For 12 crystals that contain gallium, the mean nearest-neighbour distance, formation energy and density were calculated with SevenNet-l3i5, using SevenNet. The table collects the results. Mean atomic masses are given by the formula of each crystal and are not results of the calculations.

```
crystal,mean nearest-neighbour distance (Å),formation energy (eV/atom),density (g/cm³),mean atomic mass (u)
ScGaSiGeO7 (P1),1.762,-2.41,4.2,29.76
Ga2O3 (C2/m),1.887,-1.85,5.7,37.49
AlGa3In2N6 (P31m),1.969,-0.44,5.9,45.82
Ga3InO6 (R-3),1.981,-1.72,6.4,42.00
AlGaIn2N4 (Pm),1.998,-0.38,5.9,47.80
Ga4PN3 (Pm),2.009,-0.25,5.4,43.99
Ga4GeS8 (C2/m),2.307,-0.47,3.3,46.77
Ga3InAs2P2 (Cm),2.430,-0.34,4.7,66.97
Mn3Ga2Co3 (R-3m),2.458,-0.08,8.2,60.13
Ga2SbAs (R3m),2.531,-0.22,5.3,84.03
Y6AlGaC2 (R-3m),2.642,-0.49,4.7,65.42
MgZrGaRu (F-43m),2.823,-0.33,6.9,71.58
```

- Crystals with a higher formation energy mostly have a higher mean atomic mass as well.
- The tendency does not hold for Ga4PN3 and Y6AlGaC2. The formation energy of Ga4PN3 is higher (-0.25 eV/atom against -0.49 eV/atom), but its mean atomic mass is lower (43.99 u against 65.42 u).
- The trend also fails for Mn3Ga2Co3 relative to MgZrGaRu. Although its formation energy is higher (-0.08 eV/atom versus -0.33 eV/atom), Mn3Ga2Co3 has a mean atomic mass of 60.13 u, which is lower than the 71.58 u of MgZrGaRu.
- Mn3Ga2Co3 has the highest formation energy in the table, -0.08 eV/atom, and ScGaSiGeO7 has the lowest, at -2.41 eV/atom.